### Crystals of two elements compared by Fermi velocity and density of states near the Fermi level

Below you'll find Fermi velocity and density of states near the Fermi level for 9 crystals of two elements. These are calculated values (WC, run in FLEUR). Before these calculations, the structures had been relaxed with PBEsol, which is another method. The mean atomic mass is taken from the formula, not from any of the calculations.

```
crystal     structure  mean atomic mass (u)  mean Fermi velocity (×10⁵ m/s)  DOS within 0.2 eV of the Fermi level (states/eV per atom)
MgAg        CsCl type                  66.1                            12.9                                                      0.285
AlCu             R-3m                  45.3                             9.3                                                      0.327
Mg2Sb    antifluorite                  56.8                             7.7                                                      0.667
CuSe      zinc blende                  71.3                             5.5                                                      0.778
TaGa2          P6/mmm                 106.8                             4.6                                                      0.490
TaGa3          I4/mmm                  97.5                             4.4                                                      0.194
CoPt          WC type                 127.0                             3.8                                                      0.970
ZnCo          WC type                  62.2                             2.6                                                      1.136
AlCo             P3m1                  43.0                             2.4                                                      0.890
```

Broadly, the crystals with a higher density of states near the Fermi level are the ones with a lower Fermi velocity, though there are exceptions. Mg2Sb and TaGa3 go against it. The density of states near the Fermi level of Mg2Sb is higher than that of TaGa3 (0.667 states/eV per atom and 0.194 states/eV per atom), but the Fermi velocity of Mg2Sb is higher: 7.7 ×10⁵ m/s compared with 4.4 ×10⁵ m/s. The 3 crystals that contain cobalt have a mean Fermi velocity of 2.9 ×10⁵ m/s. The rest come to 7.4 ×10⁵ m/s.